Computed values of net spin moment per atom and density for crystals of space group P-3m1

The net spin moment per atom and density of 12 crystals of space group P-3m1 were obtained from PBE calculations run in VASP, and the results are tabulated here.

```json
[
  {"crystal": "Co3Ni2Ru", "net moment per atom (μB)": 0.99, "density (g/cm³)": 9.48},
  {"crystal": "WMoSb2", "net moment per atom (μB)": 0.00, "density (g/cm³)": 10.00},
  {"crystal": "EuAl2Si2", "net moment per atom (μB)": 1.37, "density (g/cm³)": 4.08},
  {"crystal": "TiFeS2", "net moment per atom (μB)": 0.55, "density (g/cm³)": 4.81},
  {"crystal": "Mn2CdTe3", "net moment per atom (μB)": 0.00, "density (g/cm³)": 6.53},
  {"crystal": "VAuTe2", "net moment per atom (μB)": 0.00, "density (g/cm³)": 8.73},
  {"crystal": "Cs2CrAgCl6", "net moment per atom (μB)": 0.30, "density (g/cm³)": 3.39},
  {"crystal": "MnCuTe2", "net moment per atom (μB)": 1.00, "density (g/cm³)": 7.02},
  {"crystal": "CrWSb2", "net moment per atom (μB)": 0.94, "density (g/cm³)": 9.49},
  {"crystal": "Na2CrCoO4", "net moment per atom (μB)": 0.38, "density (g/cm³)": 4.52},
  {"crystal": "Cs2MnNiI6", "net moment per atom (μB)": 0.30, "density (g/cm³)": 4.64},
  {"crystal": "MnNi2O3", "net moment per atom (μB)": 1.28, "density (g/cm³)": 6.25}
]
```

Within this table, no clear connection was found between the density of a crystal and its net spin moment per atom. The density ranged from 3.39 g/cm³ for Cs2CrAgCl6 to 10.00 g/cm³ for WMoSb2.